## Minimum direct gap and volume per atom of crystals of space group Pnma

Below are the minimum direct gap and volume per atom for 6 crystals of space group Pnma. I computed every value with PBE+D3(BJ) in SIESTA.

```
crystal  minimum direct gap (eV)  volume per atom (Å³)
Bi2Te3                       0.3                  34.0
Bi2Se3                       0.9                  28.3
Bi2S3                        1.2                  24.7
CdSnO3                       0.6                  12.6
CaF2                         7.7                  12.4
CaH2                         3.8                  11.3
```

Of all rows, Bi2Te3 shows the largest volume per atom, at 34.0 Å³. The smallest volume per atom belongs to CaH2, at 11.3 Å³. As a rough rule, a larger minimum direct gap comes with a smaller volume per atom in these crystals. Compare Bi2Se3 and CdSnO3. The minimum direct gap of Bi2Se3 is larger (0.9 eV against 0.6 eV), and still its volume per atom is larger (28.3 Å³ against 12.6 Å³). The 3 crystals that contain bismuth have a mean volume per atom of 29.0 Å³, the others one of 12.1 Å³. Down the group (Bi2S3 24.7 Å³, Bi2Se3 28.3 Å³, Bi2Te3 34.0 Å³) the volume per atom climbs steadily, with no step going the other way.